**Band gap and Young's modulus of crystals of three elements: calculated values**

Scope: 7 crystals of three elements. Quantities: band gap and Young's modulus. Method: RPBE, run in GPAW 26.7.0.

```
crystal      structure  band gap (eV)  Young's modulus (GPa)
NbVC2           P4/mmm            0.0                    483
HfPtSi    half-Heusler            1.2                    166
Al2AsP             R3m            1.5                    107
Al3As2P           P3m1            1.5                    104
Al2GaAs3          P3m1            0.9                     97
Ge4Te3S          Pm-3m            0.0                     93
GaAlSb2          P-4m2            0.3                     70
```

The Young's modulus is highest for NbVC2, at 483 GPa, and lowest for GaAlSb2, at 70 GPa. No clear relation between the Young's modulus and the band gap is apparent in these data. Mean Young's modulus: 94 GPa for the 4 crystals that contain aluminium, 247 GPa for the rest.